Crystals of space group I4/mmm that contain palladium compared by elastic constant C44, elastic constant C33, maximum zone-centre phonon frequency without LO shift and density

The values of elastic constant C44, elastic constant C33, maximum zone-centre phonon frequency without LO shift and density in this table are calculated, not measured. They come from EAM runs in LAMMPS 22 Jul 2025 for 11 crystals of space group I4/mmm that contain palladium.

| crystal | C44 (GPa) | C33 (GPa) | max. phonon at Γ, no LO shift (cm⁻¹) | density (g/cm³) |
|---|---|---|---|---|
| Pd2Pt3 | 80.78 | 310.17 | 193 | 17.855 |
| MgPd2Pt5 | 70.11 | 265.34 | 384 | 16.558 |
| FePd4Pt3 | 95.99 | 312.51 | 231 | 15.549 |
| Ni2PdPt | 89.58 | 229.84 | 258 | 13.624 |
| TaPd3 | 53.71 | 217.37 | 188 | 13.200 |
| Fe12PdPt3 | 83.84 | 162.71 | 265 | 11.677 |
| Ag5Pd3 | 56.24 | 153.96 | 201 | 11.144 |
| AlPd7 | 63.68 | 202.81 | 274 | 10.724 |
| Ni2Pd | 82.38 | 180.52 | 251 | 10.006 |
| CoNi2Pd | 86.53 | 203.15 | 279 | 9.703 |
| FeNi2Pd | 82.80 | 174.68 | 270 | 9.500 |

Sorting by density roughly sorts by elastic constant C33 in the same direction. The match is not exact. Fe12PdPt3 and CoNi2Pd do not fit the tendency. The density is 11.677 g/cm³ for Fe12PdPt3 and 9.703 g/cm³ for CoNi2Pd. The elastic constant C33 is 162.71 GPa for Fe12PdPt3 and 203.15 GPa for CoNi2Pd, so the elastic constant C33 of Fe12PdPt3 is lower. Ag5Pd3 too goes against the tendency when set beside Ni2Pd. It has the higher density of the two, 11.144 g/cm³ compared with 10.006 g/cm³ for Ni2Pd. Its elastic constant C33, 153.96 GPa, is lower than the 180.52 GPa found for Ni2Pd. The mean density is 15.053 g/cm³ for the 5 crystals that contain platinum. It is 10.713 g/cm³ for the remaining ones. Of all entries, Pd2Pt3 shows the highest density (17.855 g/cm³). The lowest density belongs to FeNi2Pd (9.500 g/cm³).